Calculated effective electron mass, band gap and density of crystals that contain chlorine

The table below listed the effective electron mass, band gap and density of 11 crystals that contain chlorine, all calculated with optB88-vdW in CP2K.

| crystal | structure | electron mass (mₑ) | band gap (eV) | density (g/cm³) |
|---|---|---|---|---|
| CuBiSCl2 | Cmcm | 0.41 | 0.599 | 5.552 |
| CuBiSeCl2 | Cmcm | 0.35 | 0.671 | 5.865 |
| AuBiCl4 | C2/m | 0.72 | 0.940 | 5.241 |
| CsGeCl3 | cubic perovskite | 0.19 | 1.089 | 3.468 |
| CuBiTeCl2 | Cmcm | 0.32 | 1.168 | 5.861 |
| Cd3Br3ClF2 | Fmm2 | 0.28 | 1.957 | 3.998 |
| TiCl4 | P2/c | 4.75 | 2.288 | 2.585 |
| Cd3BrCl3F2 | Fmm2 | 0.31 | 2.317 | 3.629 |
| CdGe2Cl6 | P-3m1 | 0.48 | 2.580 | 3.379 |
| Cs2NaInCl6 | Fm-3m | 0.44 | 2.865 | 3.475 |
| AlCl3 | C2/m | 1.16 | 4.994 | 2.500 |

As a rule, though not without exceptions, the crystals with the larger band gap were those with the lower density. This did not hold for Cs2NaInCl6 and TiCl4. Although the band gap was larger for Cs2NaInCl6 (2.865 eV) than for TiCl4 (2.288 eV), the density of Cs2NaInCl6 (3.475 g/cm³) was higher than that of TiCl4 (2.585 g/cm³).

We also recorded an exception for CuBiTeCl2 against AuBiCl4. With band gap values of 1.168 eV and 0.940 eV, CuBiTeCl2 was the one with the larger band gap, but its density (5.861 g/cm³) was higher than that of AuBiCl4 (5.241 g/cm³). The values CuBiSCl2 5.552 g/cm³, CuBiSeCl2 5.865 g/cm³, CuBiTeCl2 5.861 g/cm³ showed that the density did not simply rise or fall as one element was taken further down its group.